For 11 crystals that contain titanium we calculated the mean nearest-neighbour distance, density, formation energy and effective electron mass with PBEsol, using VASP 6.6.1. The results are collected in the table below.

```
crystal              mean nearest-neighbour distance (Å)  density (g/cm³)  formation energy (eV/atom)  electron mass (mₑ)
SrCaTi2O6 (Amm2)                                    2.01            4.541                      −3.253               0.619
ZrTi3O8 (P1)                                        1.92            4.941                      −3.228               2.278
Ti3SiO8 (P2/m)                                      1.87            4.261                      −3.031               0.944
RbScTi2O6 (I-42m)                                   2.06            4.779                      −2.914               1.284
CaTiMoO6 (P312)                                     1.97            4.141                      −2.732               2.423
SrTiPb2O6 (P4mm)                                    2.10            7.652                      −2.087               0.299
Ti4SN4O (Cm)                                        1.91            2.956                      −1.599               1.017
Ti4Ni4SiGe3 (P-43m)                                 2.40            6.451                      −0.762               0.860
TiSn3S8 (R-3m)                                      2.50            4.113                      −0.604               0.573
LiTiAlPd (F-43m)                                    2.64            5.534                      −0.593               2.179
TiAg4Se4 (I-42m)                                    2.52            6.153                      −0.380               0.581
```

LiTiAlPd shows the largest mean nearest-neighbour distance (2.64 Å) and Ti3SiO8 the smallest (1.87 Å). Broadly speaking, the mean nearest-neighbour distance follows the formation energy: where one is higher, the other is usually larger. The comparison of Ti4SN4O with SrCaTi2O6 runs counter to this trend. Although Ti4SN4O has the higher formation energy of the two (−1.599 eV/atom against −3.253 eV/atom), its mean nearest-neighbour distance is smaller (1.91 Å against 2.01 Å).